The table below lists the electron affinity and band gap of 10 films with (110) faces that contain carbon. I calculated all values with r2SCAN in VASP 6.6.1.

\begin{tabular}{lrrrr}
\hline
crystal & crystal structure & film & electron affinity (eV) & band gap (eV) \\
\hline
TaC(110) & zinc blende & 6.8 Å & 4.042 & 0.3 \\
Al4CO4(110) & Cmc2\_1 & 9.6 Å & 3.822 & 0.3 \\
Mg2C(110) & antifluorite & 7.7 Å & 3.473 & 0.5 \\
HfSi2C3(110) & Cmc2\_1 & 14.9 Å & 3.119 & 0.7 \\
Si2GeC(110) & I-42d & 3.5 Å & 4.254 & 0.9 \\
CaC2(110) & I4/mmm & 13.5 Å & 3.382 & 1.8 \\
SiC(110) & zinc blende & 15.4 Å, H-capped & 3.187 & 2.1 \\
SnC(110) & zinc blende & 9.0 Å, H-capped & 2.591 & 2.1 \\
SrC2(110) & I4/mmm & 5.8 Å & 2.505 & 2.3 \\
C(110) & diamond & 13.8 Å, H-capped & 0.589 & 2.4 \\
\hline
\end{tabular}

In most cases, the crystals whose electron affinity is larger are those whose band gap is smaller. Compare Si2GeC(110) with Al4CO4(110): with electron affinity values of 4.254 eV and 3.822 eV, the electron affinity of Si2GeC(110) is larger. Its band gap, however, is larger, at 0.9 eV against 0.3 eV. Another pair that breaks the pattern is CaC2(110) and HfSi2C3(110). Of the two, CaC2(110) has the larger electron affinity (3.382 eV against 3.119 eV), but its band gap of 1.8 eV is larger than the 0.7 eV found for HfSi2C3(110).